For each of 8 films that contain nitrogen, the following table gives the minimum direct gap, surface energy and ionisation energy as calculated with PBEsol in Quantum ESPRESSO.

| crystal | crystal structure | film | minimum direct gap (eV) | surface energy (J/m²) | ionisation energy (eV) |
|---|---|---|---|---|---|
| MgSiN2(110) | I-42d | 8.2 Å | 2.67 | 2.2 | 5.4 |
| MgGeN2(100) | Pna2_1 | 11.0 Å | 1.46 | 1.8 | 4.9 |
| GaAlN2(11-20) | R3m | 4.7 Å | 1.45 | 2.3 | 5.4 |
| Sc3InN4(110) | P4/mmm | 6.8 Å | 1.20 | 1.2 | 4.0 |
| Y2Sc2InN5(110) | I4mm | 7.0 Å | 0.91 | 1.0 | 3.5 |
| Al2In3As4N(010) | R3m | 8.1 Å | 0.78 | 0.5 | 5.2 |
| Ga3NO3(0001) | P6_3/m | 7.8 Å | 0.75 | 1.2 | 5.4 |
| AlGaAsN(11-20) | R3m | 5.3 Å | 0.51 | 0.5 | 4.8 |

Splitting the table into the 3 crystals that contain indium and the rest gives mean values of surface energy of 0.9 J/m² and 1.6 J/m², respectively. There is a general tendency for the surface energy to be higher where the minimum direct gap is larger. An exception is Y2Sc2InN5(110): its minimum direct gap (0.91 eV) is larger than that of Ga3NO3(0001) (0.75 eV), yet its surface energy, 1.0 J/m², is lower than that of Ga3NO3(0001) (1.2 J/m²).